The table below lists the change in volume per atom, maximum gap near the Fermi level and distance to the site's neighbours of 11 point defects in crystals that contain lead, all calculated with PBEsol in Quantum ESPRESSO 7.5.

| crystal | crystal structure | defect | change in volume (%) | max. gap near the Fermi level (eV) | mean distance to neighbours (Å) |
|---|---|---|---|---|---|
| Pb5Te4Se | R-3m | 6.67% Al | −1.95 | 0.51 | 2.9184 |
| ZrTi2Pb3O9 | Pm | In-doped, cell of 30 atoms | 3.76 | 2.35 | 2.1573 |
| ScTaPb2O6 | Pmm2 | 8.33% Cl | 11.39 | 2.49 | 2.7147 |
| PbTe | rock salt | Br-doped, cell of 32 atoms | 0.03 | 0.25 | 3.2737 |
| Pb2TeS | R-3m | Se-doped, cell of 28 atoms | 0.72 | 0.39 | 3.0536 |
| SrHf2PbO6 | I-42m | Sc-doped, cell of 40 atoms | −0.55 | 3.35 | 2.0900 |
| Ba2TiPbO6 | Fm-3m | F-doped, cell of 30 atoms | 2.42 | 0.87 | 2.2439 |
| PbTiO3 | P4mm | 25% Al | −0.28 | 2.25 | 2.3522 |
| ZrTiPb2O6 | I4mm | 8.33% F | 1.60 | 2.48 | 2.1978 |
| PbF2 | Immm | 25% O, +1.6% biaxial strain in the (110) plane | 1.41 | 1.46 | 2.6310 |
| WPb2O5 | C2/m | 12.5% Sb | −1.94 | 2.72 | 2.3215 |

We see no clear connection between the change in volume per atom and the distance to the site's neighbours across these crystals.